Calculated minimum direct gaps of crystals that contain aluminium

For 10 crystals that contain aluminium, the minimum direct gaps were calculated with LDA in VASP and are given in the table. The structures were not relaxed with the method used here but with PBEsol. The mean atomic mass is fixed by the formula of each crystal.

| crystal | structure | minimum direct gap (eV) | mean atomic mass (u) |
|---|---|---|---|
| Al2O3 | R-3 | 5.838 | 20.39 |
| Al2O3 | C2/m | 4.834 | 20.39 |
| AlGaO3 | R3 | 4.064 | 28.94 |
| AlGa3O6 | R3 | 3.537 | 33.21 |
| Al5InN6 | C2/m | 3.208 | 27.81 |
| ScAl2InN4 | I-4 | 2.832 | 33.72 |
| AlCuO2 | P6_3/mmc | 2.565 | 30.63 |
| Al3InN4 | Cm | 2.270 | 31.47 |
| Al2In3P5 | Imm2 | 1.339 | 55.33 |
| AlGa3As3P | Pm | 0.908 | 61.49 |

Among these crystals, the minimum direct gap is largest for Al2O3 (R-3) (5.838 eV) and smallest for AlGa3As3P (0.908 eV). In general, the minimum direct gap is smaller where the mean atomic mass is higher.

AlGa3O6 has a higher mean atomic mass than AlCuO2, 33.21 u against 30.63 u. Its minimum direct gap is nevertheless larger, 3.537 eV against 2.565 eV. Averaged over the 5 crystals that contain oxygen, the minimum direct gap is 4.168 eV. The remaining crystals average 2.111 eV.